For 8 point defects in crystals that contain nitrogen we collect here the density of states near the Fermi level, maximum shift of a host atom and outward shift of the neighbours, obtained from calculations with PBEsol in the unnamed code.

| crystal | crystal structure | defect | DOS within 0.4 eV of the Fermi level (states/eV per atom) | max. shift of a host atom (Å) | mean outward shift of neighbours (Å) |
|---|---|---|---|---|---|
| AlGa3P2N2 | P3m1 | P vacancy (next to 3 Al and 1 Ga), +2.4% biaxial strain in the (0001) plane, cell of 31 atoms | 0.10 | 0.219 | -0.06 |
| NbWCN | Pmm2 | C-on-N antisite, cell of 32 atoms | 0.16 | 0.008 | 0.00 |
| Sc3GeN2 | P6_3/mmc | Sc vacancy (3-fold site), cell of 35 atoms | 0.22 | 0.198 | 0.20 |
| Y2Sc3N5 | R-3m | Y vacancy, cell of 39 atoms | 0.28 | 0.145 | 0.14 |
| Zr4CrN5 | Immm | Zr vacancy (site 1 of 2), cell of 29 atoms | 0.29 | 0.101 | 0.08 |
| Zr2HfTiN4 | P2/m | Ti-on-Hf antisite, cell of 32 atoms | 0.37 | 0.039 | -0.03 |
| HfTi2N3 | P-3m1 | N vacancy (next to 6 Ti), cell of 23 atoms | 0.41 | 0.076 | 0.08 |
| WMoN2 | Pmc2_1 | Mo vacancy, cell of 31 atoms | 0.41 | 0.141 | -0.01 |

The outward shift of the neighbours spans a range from -0.06 Å for the P vacancy in AlGa3P2N2 to 0.20 Å for the Sc vacancy in Sc3GeN2. Knowing the maximum shift of a host atom of a crystal here tells us little about its outward shift of the neighbours, since the two do not appear to be related in any clear way.